For 7 crystals of space group P6/mmm we calculated the c-axis Drude plasma energy and basal-plane product of resistivity and mean free path with LDA in VASP 6.6.1, and the results are in the table below. The mean atomic mass is not a calculated result. It follows directly from the formula.

| crystal | c-axis Drude plasma energy (eV) | mean atomic mass (u) | basal-plane product of resistivity and mean free path (×10⁻¹⁶ Ω m²) |
|---|---|---|---|
| LaCu2 | 4.4 | 88.7 | 9.20 |
| TaP2 | 9.8 | 81.0 | 6.05 |
| TaC2 | 10.3 | 68.3 | 4.44 |
| TaB2 | 9.5 | 67.5 | 5.73 |
| Ti | 3.6 | 47.9 | 11.40 |
| VB2 | 6.8 | 24.2 | 7.47 |
| MgB2 | 6.9 | 15.3 | 8.16 |

The basal-plane product of resistivity and mean free path ranges from 4.44 ×10⁻¹⁶ Ω m² for TaC2 up to 11.40 ×10⁻¹⁶ Ω m² for Ti. There is a rough trend that the c-axis Drude plasma energy is lower where the basal-plane product of resistivity and mean free path is larger. The trend breaks for TaP2 and TaB2. TaP2 has a basal-plane product of resistivity and mean free path of 6.05 ×10⁻¹⁶ Ω m² and TaB2 one of 5.73 ×10⁻¹⁶ Ω m², yet the c-axis Drude plasma energy is 9.8 eV for TaP2 and 9.5 eV for TaB2, so higher for TaP2. Averaged over the 3 crystals that contain tantalum, the basal-plane product of resistivity and mean free path is 5.41 ×10⁻¹⁶ Ω m². For the rest it is 9.06 ×10⁻¹⁶ Ω m².